Using VASP with PBEsol, we calculated the mean nearest-neighbour distance, maximum zone-centre phonon frequency without LO shift and density of 14 crystals that contain zinc, and the results are collected in the table. Values of mean atomic mass follow from the formula alone.

| crystal | structure | mean atomic mass (u) | mean nearest-neighbour distance (Å) | max. phonon at Γ, no LO shift (cm⁻¹) | density (g/cm³) |
|---|---|---|---|---|---|
| ZnN2 | I4/mmm | 31.13 | 1.381 | 1895.24 | 3.097 |
| CaZnO2 | Cmmm | 34.36 | 2.039 | 570.37 | 3.804 |
| MgZnW2O8 | P2 | 48.78 | 1.881 | 891.13 | 7.389 |
| ZnSnN2 | R-3m | 53.03 | 2.223 | 547.07 | 7.884 |
| Zn4Ni | I4/mmm | 64.04 | 2.393 | 251.09 | 6.723 |
| SrZn5 | P6/mmm | 69.09 | 2.701 | 217.85 | 6.444 |
| Zn2AlAgSe4 | I-42m | 72.69 | 2.437 | 356.52 | 5.192 |
| KZnSb | P-6m2 | 75.41 | 2.964 | 211.07 | 4.058 |
| ScZnSb | half-Heusler | 77.37 | 2.765 | 192.54 | 5.919 |
| ZnCd5Se3S3 | P3m1 | 80.04 | 2.516 | 315.03 | 5.215 |
| MgZn2Te3 | P-3m1 | 89.64 | 2.856 | 213.94 | 6.258 |
| Zn4Te3Se | Pmm2 | 90.41 | 2.539 | 207.18 | 5.668 |
| ZnNi2Pb | Heusler | 97.49 | 2.640 | 174.75 | 11.432 |
| ZnSiBi2 | P4/mmm | 127.86 | 3.097 | 129.46 | 9.169 |

Among all entries, ZnN2 shows the highest maximum zone-centre phonon frequency without LO shift (1895.24 cm⁻¹) and ZnSiBi2 the lowest (129.46 cm⁻¹). Sorting by maximum zone-centre phonon frequency without LO shift shows a tendency: the higher the maximum zone-centre phonon frequency without LO shift, the lower the mean atomic mass, with some departures. Zn2AlAgSe4 and Zn4Ni run against this tendency: Zn2AlAgSe4 has the higher maximum zone-centre phonon frequency without LO shift of the two (356.52 cm⁻¹ against 251.09 cm⁻¹), yet its mean atomic mass is higher (72.69 u against 64.04 u). ZnCd5Se3S3 is another exception: its maximum zone-centre phonon frequency without LO shift is higher than that of SrZn5 (315.03 cm⁻¹ vs. 217.85 cm⁻¹), yet its mean atomic mass is higher (80.04 u vs. 69.09 u).